## Ionisation energy and minimum direct gap for films with (110) faces that contain tellurium

The table lists ionisation energy and minimum direct gap for 8 films with (110) faces that contain tellurium. I calculated all values with PBE in VASP.

| crystal | crystal structure | film | ionisation energy (eV) | minimum direct gap (eV) |
|---|---|---|---|---|
| LiGaTe2(110) | I-42d | 9.1 Å | 5.6 | 1.92 |
| GaCuTe2(110) | I-42d | 4.3 Å | 5.0 | 1.36 |
| Zn3TeSe2(110) | – | 12 Å, Te at the surface | 5.1 | 1.34 |
| Cd3TeSe2(110) | – | 13 Å, Te at the surface | 5.3 | 0.89 |
| HgTe(110) | zinc blende | 7.1 Å | 5.0 | 0.70 |
| SnPbTe2(110) | P4/mmm | 19.4 Å | 4.3 | 0.66 |
| Hg3TeSe2(110) | – | 7 Å, Se at the surface | 5.4 | 0.48 |
| Na2Ag4Te3(110) | – | 8 Å, Ag at the surface | 5.3 | 0.43 |

The ionisation energy is highest for LiGaTe2(110), with 5.6 eV, and lowest for SnPbTe2(110), with 4.3 eV. The ionisation energy and the minimum direct gap show no clear connection here.